The table lists the band gaps of 13 crystals of space group P-43m, calculated with GLLB-SC in GPAW. The geometries come from an earlier relaxation with PBE. Mean atomic masses are given by the formula of each crystal and are not calculated results.

| crystal | mean atomic mass (u) | band gap (eV) |
|---|---|---|
| Si3Ge5 | 56 | 0.487 |
| B4SbP3 | 32 | 1.373 |
| AlB3P4 | 23 | 1.480 |
| NbTl6AsSe8 | 127 | 1.730 |
| Al3BP4 | 27 | 1.767 |
| Y3ZnTlAs4 | 93 | 1.837 |
| TaCu3Te4 | 110 | 1.839 |
| Y3ZnTlP4 | 73 | 1.928 |
| Ga4AsP3 | 56 | 2.064 |
| Cu3AgBr4 | 77 | 2.070 |
| Zn4TeS3 | 61 | 2.293 |
| Mg3CdS4 | 39 | 4.736 |
| Hf3TiO8 | 59 | 5.643 |

The table shows no clear relation between band gap and mean atomic mass. The largest band gap in the table belongs to Hf3TiO8, the smallest band gap to Si3Ge5.